Table of formation energy and bulk modulus for crystals that contain silver

For 8 crystals that contain silver, MACE-MPA-0 calculations in MACE yield the formation energy and bulk modulus shown in the table.

| crystal | formation energy (eV/atom) | bulk modulus (GPa) |
|---|---|---|
| In2Ag2Te3Se (Fmm2) | -0.34 | 36.9 |
| LiAgTe (half-Heusler) | -0.58 | 36.3 |
| Al2Ni2Cu3Ag3 (Pm) | 0.08 | 106.7 |
| LiAg2Sn (P4_2/mmc) | -0.15 | 52.9 |
| GaCd2AgSe4 (I-42m) | -0.55 | 42.0 |
| AgRu3 (Cmmm) | 0.53 | 235.8 |
| CuAg3O2 (R-3m) | -0.27 | 64.4 |
| In2Ni3Ag (P-6m2) | -0.05 | 91.1 |

In general, where the formation energy is higher, the bulk modulus is higher too. Compare In2Ag2Te3Se and GaCd2AgSe4. The formation energy of In2Ag2Te3Se is higher, -0.34 eV/atom against -0.55 eV/atom, yet its bulk modulus of 36.9 GPa is lower than the 42.0 GPa of GaCd2AgSe4.